**Calculated effective hole mass and mean nearest-neighbour distance for sheets that contain hafnium**

This table gives 14 sheets that contain hafnium with their effective hole mass and mean nearest-neighbour distance, calculated in VASP 6.6.1 with r2SCAN.

| crystal | hole mass (mₑ) | mean nearest-neighbour distance (Å) |
|---|---|---|
| HfSe2 | 0.2 | 2.67 |
| ZrHfSe4 | 0.2 | 2.67 |
| ZrHf3Se6S2 | 0.2 | 2.62 |
| ZrHf3Se5S3 | 0.2 | 2.60 |
| ZrHf2Se4S2 | 0.2 | 2.60 |
| HfSeS | 0.2 | 2.58 |
| HfS2 | 0.3 | 2.54 |
| ZrHf3S8 | 0.3 | 2.54 |
| Zr2Hf3S10 | 0.3 | 2.55 |
| ZrHfS4 | 0.3 | 2.55 |
| HfPtSe3S | 0.3 | 2.51 |
| HfPtSe2S2 | 0.4 | 2.47 |
| ZrHfSn2S8 | 0.4 | 2.54 |
| HfSn2S6 | 0.4 | 2.56 |

On the whole, mean nearest-neighbour distance runs against effective hole mass: the larger the effective hole mass, the smaller the mean nearest-neighbour distance, with exceptions. HfSn2S6 and HfS2 go against this: HfSn2S6 has the larger effective hole mass (0.4 mₑ against 0.3 mₑ) but the larger mean nearest-neighbour distance (2.56 Å against 2.54 Å).